**Films that contain sulfur and their mean nearest-neighbour distance and surface energy**

Here we have 14 films that contain sulfur, and for each one the table lists the mean nearest-neighbour distance and surface energy, which we calculated with PET-MAD-S 1.6 in UPET.

```
crystal            crystal structure    film  mean nearest-neighbour distance (Å)  surface energy (J/m²)
SnPbTeS(11-20)                   R3m   4.4 Å                                 2.75                  0.153
ZnHgSeS(11-20)                  P3m1   8.0 Å                                 2.39                  0.166
Zn3Hg2SeS4(11-20)                R3m   4.0 Å                                 2.32                  0.277
K2S3(100)                     Cmc2_1   7.3 Å                                 2.50                  0.280
ZnPbSeS(10-10)                P6_3mc   3.4 Å                                 2.45                  0.291
Na2SO4(010)                     Fddd   9.8 Å                                 1.72                  0.480
SnPb4SeS4(100)                  I4mm   6.4 Å                                 2.66                  0.496
ZnS(10-10)                  wurtzite   9.8 Å                                 2.27                  0.503
Al3GaS6(010)                      Cm   7.2 Å                                 2.23                  0.560
Li2S(110)               antifluorite   8.1 Å                                 2.40                  0.599
Cd2SeS(11-20)                   R-3m   7.9 Å                                 2.58                  0.610
NbS2(001)                   I4_1/amd   4.8 Å                                 2.37                  0.679
HfTiS4(010)                     Cmmm   4.2 Å                                 2.42                  0.744
PtS(101)                    P4_2/mmc  15.3 Å                                 2.30                  1.087
```

Knowing the surface energy of a crystal in this table doesn't really tell you much about its mean nearest-neighbour distance. For mean nearest-neighbour distance, the two ends are SnPbTeS(11-20) at 2.75 Å and Na2SO4(010) at 1.72 Å.